For 9 crystals that contain zirconium, the volume per atom and effective hole mass were computed with PBE. The program used was GPAW. The table summarises the results.

```
crystal       structure  volume per atom (Å³)  hole mass (mₑ)
ZrNiGe     half-Heusler                  17.0            0.59
ZrHf2O6           P-3m1                  11.0            0.72
ZrTiGe2O6          Pmm2                  13.9            0.82
Zr2CdHgS6           R32                  22.9            0.84
MgZrAl2O6           R32                   9.7            0.87
CaZrAl2O6           R32                  10.2            0.99
Ba2ZrTiO6        P4/mmm                  14.1            1.29
CeZr3O8           Pm-3m                  11.7            1.58
ZrTiO4            I-4m2                  13.1            2.82
```

Of the crystals in the table, ZrTiO4 has the largest effective hole mass, 2.82 mₑ, and ZrNiGe has the smallest, 0.59 mₑ. We find no clear connection between effective hole mass and volume per atom among these crystals. Of the crystals in the table, 3 contain titanium. Their mean effective hole mass is 1.64 mₑ, whereas the remaining crystals have a mean of 0.93 mₑ.

Not every crystal in this list is known to be makeable. Calculations of this kind cannot decide that, and some of these crystals exist only on paper.